Calculated density of states near the Fermi level, volume per atom, formation energy and density of crystals that contain germanium

We report the density of states near the Fermi level, volume per atom, formation energy and density of 18 crystals that contain germanium, calculated at the WC level with SIESTA 5.4.2. These results do not establish that every crystal listed can be made, and some are known only from calculations.

| crystal | structure | DOS within 0.2 eV of the Fermi level (states/eV per atom) | volume per atom (Å³) | formation energy (eV/atom) | density (g/cm³) |
|---|---|---|---|---|---|
| TaRuGePbO6 | F-43m | 0.363 | 12.39 | -1.630 | 8.8 |
| CdNi4Ge | P-6m2 | 0.681 | 12.45 | -0.032 | 9.3 |
| Ni4HgGe | P-6m2 | 0.696 | 12.62 | -0.053 | 11.1 |
| CoGe2 | I4/mcm | 0.439 | 13.81 | -0.170 | 8.2 |
| NiPtSiGe | Pm | 0.352 | 14.26 | -0.507 | 10.3 |
| Ti3TaSi2Ge2 | Pmmm | 0.607 | 15.36 | -0.459 | 7.1 |
| Pd2SiGe | Pmc2_1 | 0.286 | 15.44 | -0.505 | 8.4 |
| Pt4Si3Ge | Pm | 0.240 | 15.47 | -0.630 | 12.6 |
| ZrTi3Si2Ge2 | Pmm2 | 0.510 | 16.00 | -0.557 | 5.7 |
| NiRuGe4 | R-3m | 0.513 | 16.29 | -0.098 | 7.6 |
| NiMoGe4 | R-3m | 0.474 | 16.58 | 0.075 | 7.4 |
| NiPdGe4 | R-3m | 0.395 | 16.88 | -0.181 | 7.5 |
| ZnGeS2 | R-3m | 0.063 | 17.74 | -0.564 | 4.7 |
| SiGe | NiAs type | 0.363 | 18.15 | 0.297 | 4.6 |
| Ti3AlGe | Pm-3m | 0.947 | 20.04 | 0.260 | 4.0 |
| Ge2Sn5C3 | P3m1 | 0.238 | 20.67 | 0.678 | 6.2 |
| GeSn2C | R3m | 0.180 | 22.52 | 0.665 | 5.9 |
| GaGeBiTe4 | I-4m2 | 0.555 | 30.12 | -0.026 | 6.8 |

Across the set, density of states near the Fermi level spans 0.063 states/eV per atom (ZnGeS2) to 0.947 states/eV per atom (Ti3AlGe). The tabulated values show no consistent link between density of states near the Fermi level and volume per atom. Crystals that contain titanium (3 in total) have a mean density of states near the Fermi level of 0.688 states/eV per atom, against 0.389 states/eV per atom for the others.